Crystals of two elements compared by volume per atom and density

For 8 crystals of two elements we tabulate the volume per atom and density. These are computed results, obtained with PBE+D3(BJ) using VASP.

| crystal | structure | volume per atom (Å³) | density (g/cm³) |
|---|---|---|---|
| AlP | zinc blende | 20.236 | 2.378 |
| Ca2As | antifluorite | 27.457 | 3.126 |
| SnS2 | Imma | 23.217 | 4.359 |
| P2Se3 | Pnma | 21.723 | 4.569 |
| P2Se3 | R-3m | 20.132 | 4.930 |
| MgCu2 | cubic Laves | 13.782 | 6.080 |
| TaS2 | Pa-3 | 18.190 | 7.457 |
| Ga3Au | P6_3/mmc | 17.964 | 9.385 |

There is a tendency, rather than a strict rule, for a larger volume per atom to accompany a lower density. One case running against this is SnS2, whose volume per atom (23.217 Å³) exceeds that of AlP (20.236 Å³) while its density (4.359 g/cm³) is higher than that of AlP (2.378 g/cm³). Although SnS2 has the larger volume per atom, it is denser than AlP. The reason lies entirely in the mass: the mean atomic mass is 61 u for SnS2 against 29 u for AlP, and density is mean atomic mass divided by volume per atom. The volume per atom ranges from 13.782 Å³ for MgCu2 up to 27.457 Å³ for Ca2As.